For 9 crystals of two elements, we calculated volume per atom and effective hole mass with optB88-vdW as implemented in VASP 6.6.1, and the results are collected below. The formula alone gives the mean atomic mass, so that column does not depend on the calculations.

```
crystal,structure,volume per atom (Å³),mean atomic mass (u),hole mass (mₑ)
GaN,wurtzite,11.692,42,0.431
TiO2,I4_1/amd,11.576,27,1.466
CaSe,rock salt,26.026,60,0.403
AlSb,zinc blende,30.103,74,0.164
ZnS,zinc blende,20.039,49,0.358
MgS,rock salt,17.655,28,0.513
HfSe2,CdI2 type,25.437,112,0.296
Si3Ge2,R-3m,21.838,46,0.146
CaS,rock salt,22.924,36,0.502
```

Looking at the effective hole mass, TiO2 sits at the top with 1.466 mₑ, while Si3Ge2 is at the bottom with 0.146 mₑ. The effective hole mass and the mean atomic mass tend to move in opposite directions: where the effective hole mass is larger, the mean atomic mass is mostly lower. Look at CaSe and Si3Ge2 to see that the rule is not strict: CaSe has a larger effective hole mass (0.403 mₑ against 0.146 mₑ), but a higher mean atomic mass (60 u against 46 u).